**Minimum direct gaps of crystals of two elements**

For 6 crystals of two elements, the table gives the minimum direct gaps as calculated with revPBE in Quantum ESPRESSO. A relaxation with r2SCAN provides the crystal structures used here. The mean atomic mass follows from the formula alone and is not a result of the calculations.

\begin{tabular}{lrrr}
\hline
crystal & structure & minimum direct gap (eV) & mean atomic mass (u) \\
\hline
SiO2 & P4\_12\_12 & 5.99 & 20.03 \\
LaCl3 & P6\_3/m & 4.02 & 61.31 \\
Ta2O5 & Pmm2 & 2.80 & 63.13 \\
HfO2 & P4\_2/nmc & 5.04 & 70.16 \\
InS & I4/mcm & 0.27 & 73.44 \\
PbSe & rock salt & 0.44 & 143.09 \\
\hline
\end{tabular}

In most cases, the crystal with the higher mean atomic mass has the smaller minimum direct gap. Compared with LaCl3, HfO2 has a higher mean atomic mass (70.16 u against 61.31 u) but a larger minimum direct gap (5.04 eV against 4.02 eV), contrary to the trend.